Calculated density, density of states near the Fermi level and Fermi velocity for crystals of space group P4/mmm

Below are density, density of states near the Fermi level and Fermi velocity of 15 crystals of space group P4/mmm. None of the values is measured. They were computed in VASP with PBE.

```
crystal	density (g/cm³)	DOS within 0.2 eV of the Fermi level (states/eV per atom)	mean Fermi velocity (×10⁵ m/s)
CdCoO2	7.09	0.998	1.103
LiHF2	1.57	0.705	1.739
CoCuHg2	13.29	1.063	2.801
ZrNbRu2	9.60	0.903	3.227
HfWSi2	10.91	0.617	3.870
BeFeNi2	7.51	0.531	4.156
HfNiSi2	8.49	0.479	5.077
WMoN2	12.44	0.764	5.225
Al2NiRu	6.88	0.351	5.300
TiZnGa2	6.84	0.304	6.374
HfWCN	14.49	0.413	7.097
ZrHfAsC	8.89	0.330	7.224
GaInBi2	8.87	0.553	9.375
LiZn	4.03	0.323	10.589
Al3Cu	3.98	0.298	11.105
```

The trend is negative. A higher density of states near the Fermi level usually comes with a lower Fermi velocity. Compare GaInBi2 with Al2NiRu. The density of states near the Fermi level of GaInBi2 is higher, at 0.553 states/eV per atom against 0.351 states/eV per atom. The Fermi velocity of GaInBi2 is higher, at 9.375 ×10⁵ m/s against 5.300 ×10⁵ m/s. This breaks the trend. At the top of the density of states near the Fermi level range is CoCuHg2, with 1.063 states/eV per atom. At the bottom is Al3Cu, with 0.298 states/eV per atom.